### Crystals of space group I4mm: maximum zone-centre phonon frequency without LO shift and lattice parameter a

For 17 crystals of space group I4mm, the maximum zone-centre phonon frequency without LO shift and lattice parameter a given here were computed at the CHGNet 0.3.0 level using the chgnet package.

| crystal | max. phonon at Γ, no LO shift (cm⁻¹) | a (Å) |
|---|---|---|
| LaScCuO4 | 752 | 3.7678 |
| TiWO5 | 1005 | 5.2460 |
| HfWO5 | 1001 | 5.4062 |
| SrVInO4 | 463 | 3.8394 |
| Sr3HfSnO7 | 675 | 4.1324 |
| NbWO5 | 1087 | 5.4126 |
| ZrWO5 | 967 | 5.4463 |
| SrMnInO4 | 590 | 3.9152 |
| LaScCdO4 | 725 | 4.1155 |
| Sr3ZrHfO7 | 676 | 4.1637 |
| Ca3HfMoO7 | 725 | 4.0738 |
| WGeO5 | 1037 | 5.1724 |
| ZrMoO5 | 898 | 5.4217 |
| NbMoO5 | 887 | 5.3665 |
| VWO5 | 1009 | 5.2376 |
| LaScZnO4 | 732 | 3.8612 |
| SrCrInO4 | 621 | 3.8981 |

The highest maximum zone-centre phonon frequency without LO shift in the table belongs to NbWO5 (1087 cm⁻¹), and the lowest to SrVInO4 (463 cm⁻¹). A larger lattice parameter a usually goes with a higher maximum zone-centre phonon frequency without LO shift in this table. A case that does not fit is the comparison of Sr3HfSnO7 (lattice parameter a 4.1324 Å, maximum zone-centre phonon frequency without LO shift 675 cm⁻¹) with LaScCuO4 (lattice parameter a 3.7678 Å, maximum zone-centre phonon frequency without LO shift 752 cm⁻¹), where the larger lattice parameter a is accompanied by a lower maximum zone-centre phonon frequency without LO shift. For SrVInO4 the lattice parameter a is 3.8394 Å and the maximum zone-centre phonon frequency without LO shift 463 cm⁻¹. For LaScZnO4 the values are 3.8612 Å and 732 cm⁻¹, so only the maximum zone-centre phonon frequency without LO shift differs appreciably.